### Films with (010) faces: work function and density of states near the Fermi level

Calculations with PBE in VASP provided the work function and density of states near the Fermi level for the 10 films with (010) faces in the following table. Structural relaxation preceded the calculations and was done with LDA.

```
crystal         crystal structure    film  work function (eV)  DOS within 0.2 eV of the Fermi level (states/eV per atom)
NiMo2B2(010)                 Immm   9.0 Å                 5.1                                                       0.47
Pd2Pt4Ge3(010)               Amm2   5.8 Å                 5.0                                                       0.50
Si4GeC(010)                  Imm2   7.3 Å                 4.7                                                       0.19
NiPtSi2(010)               Pmc2_1  22.9 Å                 4.7                                                       0.37
TiMo(010)                    Cmmm  11.5 Å                 4.6                                                       1.12
Hf2Ti7(010)                  Amm2  20.4 Å                 4.3                                                       1.22
NiPdGe2(010)               Pmc2_1  11.9 Å                 4.3                                                       0.44
ZnAg3(010)                   C2/m   8.5 Å                 4.2                                                       0.32
TiTaAl4(010)                 Amm2   3.9 Å                 4.2                                                       0.68
LiMg2Sn(010)                   Cm   6.7 Å                 4.0                                                       0.32
```

Between work function and density of states near the Fermi level, the table shows no evident trend. Among these crystals, the largest work function belongs to NiMo2B2(010), at 5.1 eV, and the smallest to LiMg2Sn(010), at 4.0 eV.